**Table of surface energy and mean nearest-neighbour distance for films with (100) faces that contain arsenic**

The table below lists the surface energy and mean nearest-neighbour distance of 10 films with (100) faces that contain arsenic, which we calculate with MACE-MPA-0 in MACE.

<table>
<tr><th>crystal</th><th>crystal structure</th><th>film</th><th>surface energy (J/m²)</th><th>mean nearest-neighbour distance (Å)</th></tr>
<tr><td>B3AsN2(100)</td><td>Imm2</td><td>8.6 Å</td><td>-0.001</td><td>1.643</td></tr>
<tr><td>HfCdAs2O8(100)</td><td>I-4m2</td><td>10.3 Å</td><td>0.352</td><td>1.809</td></tr>
<tr><td>RuAsN(100)</td><td>Pmn2_1</td><td>4.2 Å</td><td>0.731</td><td>1.924</td></tr>
<tr><td>FeAs2(100)</td><td>Pnnm</td><td>15.8 Å</td><td>1.810</td><td>2.314</td></tr>
<tr><td>GaNi2As(100)</td><td>Pmn2_1</td><td>3.4 Å</td><td>0.896</td><td>2.344</td></tr>
<tr><td>Ga6AsP5(100)</td><td>C2</td><td>11.8 Å</td><td>0.737</td><td>2.365</td></tr>
<tr><td>Al2GaAs3(100)</td><td>I-4m2</td><td>8.0 Å</td><td>0.617</td><td>2.456</td></tr>
<tr><td>LiFeAs(100)</td><td>P4/nmm</td><td>3.7 Å</td><td>1.100</td><td>2.463</td></tr>
<tr><td>Ga3SbAs2(100)</td><td>I-4m2</td><td>6.2 Å</td><td>0.497</td><td>2.496</td></tr>
<tr><td>Ga3In2As5(100)</td><td>C2</td><td>9.2 Å</td><td>0.693</td><td>2.580</td></tr>
</table>

Across the table, surface energy and mean nearest-neighbour distance vary without a clear pattern between them. At the top of the range for mean nearest-neighbour distance stands Ga3In2As5(100) with 2.580 Å. At the bottom stands B3AsN2(100) with 1.643 Å. A nearly equal surface energy (0.731 J/m² for RuAsN(100), 0.737 J/m² for Ga6AsP5(100)) does not bring a similar mean nearest-neighbour distance here, since the values are 1.924 Å and 2.365 Å.